For 13 crystals that contain scandium, we calculated the formation energy and band gap. The calculations used PBEsol and were carried out in VASP 6.6.1.

| crystal | structure | formation energy (eV/atom) | band gap (eV) |
|---|---|---|---|
| Sc4Al3Ru | Im-3m | -0.4976 | 0.0 |
| Sc2AlN3 | Cm | -1.6736 | 1.3 |
| ScAlIn2N4 | C2/m | -0.6884 | 1.5 |
| ErScGaAu | F-43m | -0.7221 | 0.0 |
| ScGaBN3 | Cm | -0.9040 | 1.8 |
| Na2ScInF6 | Fm-3m | -2.8133 | 2.4 |
| LaLuSc2O6 | P4/mmm | -3.2269 | 2.7 |
| Y2Sc5N7 | C2/m | -1.9859 | 0.0 |
| Sc5GaIn2N8 | Cm | -1.2446 | 1.0 |
| Mg2ScNbO6 | Pmm2 | -2.7216 | 2.5 |
| La2ScIn9 | P-3m1 | -0.4605 | 0.0 |
| KScGa8 | C2/m | -0.2130 | 0.0 |
| Sc2Pb3O5F2 | I4/mmm | -2.4436 | 2.4 |

Crystals that contain oxygen number 3 here. They have a mean band gap of 2.5 eV, while the others have one of 0.8 eV. In most cases, the crystals with the higher formation energy show the smaller band gap. The tendency does not hold for ScAlIn2N4 and Y2Sc5N7. Of the two, ScAlIn2N4 has the higher formation energy, at -0.6884 eV/atom compared with -1.9859 eV/atom. But its band gap of 1.5 eV is larger than the 0.0 eV of Y2Sc5N7.